Calculated here with vdW-DF-C09 in SIESTA 5.4.2: band gap, density and mean nearest-neighbour distance of 12 crystals of space group P3m1 that contain sulfur, one row per crystal. The mean atomic mass is not a calculated result but follows directly from the formula.

| crystal | mean atomic mass (u) | band gap (eV) | density (g/cm³) | mean nearest-neighbour distance (Å) |
|---|---|---|---|---|
| Al4Se3S | 47.1 | 1.18 | 3.250 | 2.4400 |
| MgCdS2 | 50.2 | 2.00 | 3.465 | 2.4842 |
| CaZnCdS3 | 52.3 | 1.62 | 3.501 | 2.4639 |
| Zr2SeS3 | 59.6 | 0.43 | 4.350 | 2.5796 |
| In4Te2SeS | 103.2 | 0.16 | 5.428 | 2.7331 |
| Mo2TeS3 | 69.3 | 0.25 | 6.052 | 2.4718 |
| MoSeS | 69.0 | 0.33 | 6.055 | 2.4687 |
| Mo2TeSe2S | 84.9 | 0.56 | 6.794 | 2.5408 |
| Hf2TeS3 | 96.8 | 0.00 | 6.853 | 2.5929 |
| W2TeS3 | 98.6 | 0.42 | 8.584 | 2.4778 |
| W2TeSe2S | 114.2 | 0.70 | 9.136 | 2.5474 |
| TaWTe3S | 129.9 | 0.00 | 9.182 | 2.6765 |

As a rule, though with exceptions, the mean nearest-neighbour distance is larger in crystals whose mean atomic mass is higher. An exception is W2TeS3 against Zr2SeS3. Its mean atomic mass is higher (98.6 u against 59.6 u), yet its mean nearest-neighbour distance is smaller (2.4778 Å against 2.5796 Å).

Whether every crystal listed here can actually be made is not settled by calculations like these, and some are known only on paper.